For 6 crystals that contain lanthanum, the minimum direct gap, mean nearest-neighbour distance and density were computed with HSE06 using the unnamed plane-wave code, and the results are given in the table.

| crystal | minimum direct gap (eV) | mean nearest-neighbour distance (Å) | density (g/cm³) |
|---|---|---|---|
| LaN (P6_3/mmc) | 1.21 | 2.474 | 5.961 |
| La2ScAlO6 (C2/m) | 5.57 | 2.024 | 6.171 |
| La2ScInO6 (C2/m) | 5.87 | 2.145 | 6.493 |
| La2ScInO6 (P2_1/c) | 5.24 | 2.170 | 6.502 |
| La2ScGaO6 (C2/m) | 5.76 | 2.070 | 6.506 |
| La2O3 (P-3m1) | 5.40 | 2.430 | 6.626 |

Among these crystals, La2ScInO6 (C2/m) shows the largest minimum direct gap (5.87 eV), while LaN shows the smallest (1.21 eV). In most cases, a crystal with a larger mean nearest-neighbour distance than another has the smaller minimum direct gap of the two. The tendency does not hold for La2ScInO6 (C2/m) and La2ScAlO6: La2ScInO6 (C2/m) has the larger mean nearest-neighbour distance of the two, 2.145 Å against 2.024 Å, but its minimum direct gap, 5.87 eV, is larger than that of La2ScAlO6, 5.57 eV.